Results for films that contain aluminium: surface energy and mean nearest-neighbour distance

This table holds surface energy and mean nearest-neighbour distance for 10 films that contain aluminium. The values come from SevenNet-0 calculations run in SevenNet 0.13.0.

```
crystal           crystal structure    film  surface energy (J/m²)  mean nearest-neighbour distance (Å)
AlGaInAs3(11-20)               P3m1   8.3 Å                  0.459                                 2.49
Al2AsP(11-20)                   R3m   5.9 Å                  0.709                                 2.36
MgAl5(010)                     C2/m   4.4 Å                  0.824                                 2.79
AlGaO3(001)                    C2/m  11.1 Å                  1.077                                 1.80
Al2GaNi2(11-20)                P3m1   4.0 Å                  1.244                                 2.42
Al2CoCu(110)                 P4/mmm   6.0 Å                  1.379                                 2.45
Ti3Al2Ga(100)                  C2/m  16.9 Å                  1.855                                 2.77
Al6CoNiRu4(010)                Cmmm  12.4 Å                  2.102                                 2.48
Al2CoRu(110)                Heusler  10.4 Å                  2.276                                 2.49
Sc3Al2N5(100)                  C2/m   8.8 Å                  2.344                                 2.01
```

For these crystals, the mean nearest-neighbour distance and the surface energy show no evident connection. For the surface energy, the two ends of the table are AlGaInAs3(11-20) at 0.459 J/m² and Sc3Al2N5(100) at 2.344 J/m².